## Calculated band gaps of crystals of space group Pbcn

The following table reports calculated band gaps for 9 crystals of space group Pbcn, obtained with HSE06 in VASP. Structural relaxation had been carried out separately with r2SCAN before the properties were computed. Unlike the other columns, the mean atomic mass does not result from the calculations and is obtained from the formula alone.

<table>
<tr><th>crystal</th><th>mean atomic mass (u)</th><th>band gap (eV)</th></tr>
<tr><td>PbSe2</td><td>122</td><td>0.64</td></tr>
<tr><td>MgH2</td><td>9</td><td>4.73</td></tr>
<tr><td>ZrO2</td><td>41</td><td>5.98</td></tr>
<tr><td>WO2</td><td>72</td><td>0.00</td></tr>
<tr><td>In2O3</td><td>56</td><td>2.46</td></tr>
<tr><td>SnS2</td><td>61</td><td>0.00</td></tr>
<tr><td>SiO2</td><td>20</td><td>7.84</td></tr>
<tr><td>Sc2O3</td><td>28</td><td>5.39</td></tr>
<tr><td>GeO2</td><td>35</td><td>3.94</td></tr>
</table>

The mean atomic mass and the band gap are inversely correlated: where the mean atomic mass is higher, the band gap is usually smaller. Comparing ZrO2 and MgH2 shows a deviation from this behaviour, since ZrO2 combines a higher mean atomic mass (41 u against 9 u) with a band gap that is larger (5.98 eV against 4.73 eV). Averaged over the 6 crystals that contain oxygen, the band gap is 4.27 eV, against 1.79 eV for the others.